## Notes on crystals that contain carbon: formation energies

The following 9 crystals that contain carbon were calculated with PBE. The program was GPAW. The table shows their formation energies. The mean atomic mass in the table was not computed. It is fixed by the chemical formula.

```
crystal,structure,mean atomic mass (u),formation energy (eV/atom)
Si5Ge4C5,Cm,35.07,0.47
Hf2Ta3V3C8,Pm,71.80,-0.60
LaMn2Ge2C,P4/mmm,67.68,-0.36
ZrC,WC type,51.62,-0.22
Sn2C,P-3m1,83.14,0.92
Sn7C,P-43m,105.37,0.40
NbSi5C3N3,P3m1,25.95,0.04
Ta8Si7C,Fm-3m,103.51,-0.09
Ta2NbVC4,P-6m2,69.22,-0.18
```

For these crystals, the mean atomic mass and the formation energy appear to be unrelated. Of the crystals listed, 3 contain tantalum. Their mean formation energy is −0.29 eV/atom. The mean for the remainder is 0.21 eV/atom.